Below are lattice parameter b, band gap and formation energy of 6 crystals of space group P-1 that contain bromine. They come from PBE+D3(BJ) calculations run in VASP.

```
crystal      b (Å)  band gap (eV)  formation energy (eV/atom)
LiAgAu2Br8    6.68           0.32                     -0.6172
CaZn2CdBr8    7.78           2.89                     -1.3249
Mg2BrCl3      7.11           5.09                     -1.9281
Re3Te2Se2Br   6.84           0.59                     -0.2968
TiBr3         6.30           0.00                     -1.4364
Cd3Br2Cl4     6.75           2.95                     -1.1437
```

On the whole, the band gap follows the lattice parameter b upward. The tendency does not hold for CaZn2CdBr8 and Mg2BrCl3. CaZn2CdBr8 has a larger lattice parameter b (7.78 Å vs. 7.11 Å). Its band gap is nonetheless smaller (2.89 eV vs. 5.09 eV).